The values of mean nearest-neighbour distance and formation energy in this table are calculated, not measured. They come from PET-OMat-S runs in UPET 0.3.1 for 8 crystals of three elements.

| crystal | structure | mean nearest-neighbour distance (Å) | formation energy (eV/atom) |
|---|---|---|---|
| YAuGe | P6_3mc | 2.76 | -0.853 |
| Hf2VC3 | P2/m | 2.22 | -0.722 |
| Pd2Pt4Si3 | Amm2 | 2.45 | -0.646 |
| LuIn2Pt | P4/mmm | 3.03 | -0.557 |
| CoAsP | P2_1 | 2.27 | -0.387 |
| TiIrSi4 | R-3m | 2.50 | -0.379 |
| MnFe2Pd3 | P2/m | 2.63 | -0.101 |
| FeCoNi2 | Pmmm | 2.46 | -0.041 |

These data show no clear trend of formation energy with mean nearest-neighbour distance. Pd2Pt4Si3 and FeCoNi2 are close in mean nearest-neighbour distance: 2.45 Å and 2.46 Å. In formation energy they are far apart: -0.646 eV/atom and -0.041 eV/atom. The mean nearest-neighbour distance ranges from 2.22 Å for Hf2VC3 to 3.03 Å for LuIn2Pt.